Table of change in volume per atom, density of states near the Fermi level and distance to the site's neighbours for point defects in crystals that contain aluminium

This table gives change in volume per atom, density of states near the Fermi level and distance to the site's neighbours for 15 point defects in crystals that contain aluminium. Calculations done in GPAW at the PBE level.

| crystal | crystal structure | defect | change in volume (%) | DOS within 0.4 eV of the Fermi level (states/eV per atom) | mean distance to neighbours (Å) |
|---|---|---|---|---|---|
| ScAl2 | cubic Laves | 25% Hf | -1.349 | 0.5 | 3.16 |
| Al3NiCu | P3m1 | 25% Co | -0.172 | 0.2 | 2.55 |
| AlNi2As | Pmn2_1 | 25% Zn, −0.8% biaxial strain in the (001) plane | 0.265 | 0.4 | 2.57 |
| AlFe | CsCl type | Zn-doped, cell of 32 atoms | 0.353 | 1.1 | 2.46 |
| GaAlAs2 | P4/mmm | Si-doped, cell of 32 atoms | -0.150 | 0.5 | 2.64 |
| V2AlC | P6_3/mmc | In-doped, cell of 32 atoms | 1.560 | 0.6 | 2.87 |
| BaAl2P2 | P6_3/mmc | 6.25% Ge | 0.815 | 0.1 | 2.51 |
| BaAlGe | P-6m2 | Zn-doped, +2.25% biaxial strain in the (0001) plane, cell of 24 atoms | -0.413 | 0.5 | 2.56 |
| VAl | P4/mmm | 12.5% Ga | -0.198 | 0.8 | 2.74 |
| BaZrAl4Ge4 | P2/m | 12.5% In | 2.346 | 0.4 | 2.71 |
| Ti3Nb3Al2C4 | P-3m1 | 11.1% Sc | 0.922 | 0.4 | 2.22 |
| AlAg | WC type | 12.5% Si, −0.8% biaxial strain in the (0001) plane | 0.193 | 0.3 | 2.87 |
| ScAl3 | P4/mmm | 16.7% Ge, −1.5% biaxial strain in the (001) plane | 1.811 | 0.4 | 2.90 |
| CaAl2 | cubic Laves | 12.5% La | 0.624 | 0.5 | 3.37 |
| Hf5Al2C3 | R-3m | S-doped, cell of 30 atoms | 1.489 | 0.3 | 2.44 |

For change in volume per atom, BaZrAl4Ge4 with 12.5% In is at the top with 2.346 % and ScAl2 with 25% Hf at the bottom with -1.349 %. Change in volume per atom and density of states near the Fermi level do not follow each other here in any clear way.